# Table of minimum direct gaps, crystals that contain silicon

For 14 crystals that contain silicon I calculated minimum direct gaps with LDA. The runs were done in CP2K 2026.2, and the results are in the table. The structures had been relaxed with r2SCAN beforehand. Note on the mass column: it is determined by the formula and involves no calculation.

```json
[
  {"crystal": "Si7Ge", "structure": "C2/m", "minimum direct gap (eV)": 0.61, "mean atomic mass (u)": 33.7},
  {"crystal": "Si10GeSn", "structure": "Cm", "minimum direct gap (eV)": 0.26, "mean atomic mass (u)": 39.3},
  {"crystal": "Si4Ge5Sn", "structure": "Cm", "minimum direct gap (eV)": 0.60, "mean atomic mass (u)": 59.4},
  {"crystal": "TiSi3C4", "structure": "P3m1", "minimum direct gap (eV)": 1.27, "mean atomic mass (u)": 22.5},
  {"crystal": "CdCu2SiTe4", "structure": "I-42m", "minimum direct gap (eV)": 0.34, "mean atomic mass (u)": 97.2},
  {"crystal": "Si7SnC8", "structure": "R3m", "minimum direct gap (eV)": 2.37, "mean atomic mass (u)": 25.7},
  {"crystal": "SiGe2", "structure": "Imma", "minimum direct gap (eV)": 0.43, "mean atomic mass (u)": 57.8},
  {"crystal": "TiSi4C5", "structure": "R3m", "minimum direct gap (eV)": 1.18, "mean atomic mass (u)": 22.0},
  {"crystal": "Si3Ge2", "structure": "Imm2", "minimum direct gap (eV)": 0.39, "mean atomic mass (u)": 45.9},
  {"crystal": "Si3GeC2", "structure": "Cc", "minimum direct gap (eV)": 0.17, "mean atomic mass (u)": 30.2},
  {"crystal": "Si7Ge4Sn", "structure": "Cm", "minimum direct gap (eV)": 0.39, "mean atomic mass (u)": 50.5},
  {"crystal": "Si2GeC5", "structure": "Cm", "minimum direct gap (eV)": 1.83, "mean atomic mass (u)": 23.6},
  {"crystal": "ZnSiP2", "structure": "I-42d", "minimum direct gap (eV)": 1.23, "mean atomic mass (u)": 38.9},
  {"crystal": "SiC", "structure": "zinc blende", "minimum direct gap (eV)": 4.57, "mean atomic mass (u)": 20.0}
]
```

Of all entries, SiC has the largest minimum direct gap, at 4.57 eV. Si3GeC2 has the smallest, at 0.17 eV. Minimum direct gap and mean atomic mass run against each other here: a larger minimum direct gap mostly comes with a lower mean atomic mass. Si4Ge5Sn and Si3GeC2 do not fit the tendency. The minimum direct gap of Si4Ge5Sn is larger (0.60 eV against 0.17 eV), while its mean atomic mass is higher (59.4 u against 30.2 u). Splitting the table, the 6 crystals that contain carbon average 1.90 eV in minimum direct gap, against 0.53 eV for all others.